## Crystals that contain tin: transverse speed of sound, bulk modulus and volume per atom

The table lists transverse speed of sound, bulk modulus and volume per atom for 20 crystals that contain tin, calculated with PBEsol in GPAW.

| crystal | structure | transverse speed of sound (km/s) | bulk modulus (GPa) | volume per atom (Å³) |
|---|---|---|---|---|
| CsSnI2Cl | Pmmm | 1.290 | 18.8 | 40.6 |
| Cs2SnBr6 | Fm-3m | 1.165 | 11.1 | 35.1 |
| ZnSnSb2 | I-42d | 2.049 | 48.0 | 30.8 |
| MgHgSn2As4 | I-4 | 1.968 | 53.2 | 27.8 |
| MgSnAs2 | I-42d | 2.211 | 51.0 | 27.5 |
| GeSnTeS | R3m | 2.252 | 45.6 | 24.9 |
| Zn2GeSnAs4 | I-4 | 2.550 | 64.3 | 23.7 |
| Si2Ge3Sn | Cm | 3.177 | 70.7 | 23.6 |
| Be2SiSnSb2As2 | P1 | 2.858 | 64.7 | 22.9 |
| Ge2SnSe2S | P3m1 | 2.384 | 49.2 | 22.4 |
| LiMgSn | half-Heusler | 1.906 | 36.8 | 21.4 |
| Si10GeSn | Pm | 4.237 | 85.3 | 21.3 |
| Si11Sn | P-4m2 | 4.458 | 87.6 | 21.1 |
| Zn2GeSnP4 | I-4 | 3.199 | 78.3 | 21.0 |
| ScCuSn | half-Heusler | 3.007 | 95.4 | 19.3 |
| NaSnN | P6_3mc | 2.626 | 57.1 | 17.2 |
| HfRu2Sn | Heusler | 3.019 | 220.7 | 16.2 |
| TiSnO3 | P4mm | 2.621 | 76.8 | 12.9 |
| HfZn2SnO6 | R3 | 3.206 | 185.3 | 11.4 |
| Si2GeSnO8 | Cmm2 | 5.094 | 248.4 | 9.3 |

Of all entries, Si2GeSnO8 shows the highest bulk modulus (248.4 GPa) and Cs2SnBr6 the lowest (11.1 GPa). Bulk modulus and transverse speed of sound tend to move together here. Crystals with a higher bulk modulus mostly show a higher transverse speed of sound. The tendency does not hold for HfRu2Sn compared with Si10GeSn. With bulk modulus values of 220.7 GPa and 85.3 GPa, their transverse speeds of sound are 3.019 km/s and 4.237 km/s, so the transverse speed of sound of HfRu2Sn is lower.